For 10 crystals of three elements we calculated the densities of states near the Fermi level with PBE in FLEUR MaX-R8.1, and the table collects the results. Unlike the other columns, the mean atomic mass is fixed by the formula alone.

| crystal | structure | DOS within 0.2 eV of the Fermi level (states/eV per atom) | mean atomic mass (u) |
|---|---|---|---|
| CsNaAu2 | P4/mmm | 0.08 | 137.46 |
| MgPtSb | half-Heusler | 0.43 | 113.72 |
| HfTa3Si4 | Pmm2 | 0.45 | 104.21 |
| Ce2InNi2 | P4/mbm | 1.62 | 102.49 |
| CrWN | P4/nmm | 0.52 | 83.28 |
| TaInO2 | P-6m2 | 0.35 | 81.94 |
| TlHF2 | P4/mmm | 0.09 | 60.85 |
| LiCuPd | Imma | 0.34 | 58.97 |
| HfTi2N3 | I4/mmm | 0.38 | 52.71 |
| Al5NiCu4 | C2/m | 0.25 | 44.78 |

The density of states near the Fermi level is highest for Ce2InNi2 (1.62 states/eV per atom) and lowest for CsNaAu2 (0.08 states/eV per atom). If you look for a relation between the mean atomic mass and the density of states near the Fermi level here, you won't find a clear one. HfTa3Si4 and Ce2InNi2 have nearly the same mean atomic mass, 104.21 u and 102.49 u, but their density of states near the Fermi level differs clearly: 0.45 states/eV per atom against 1.62 states/eV per atom.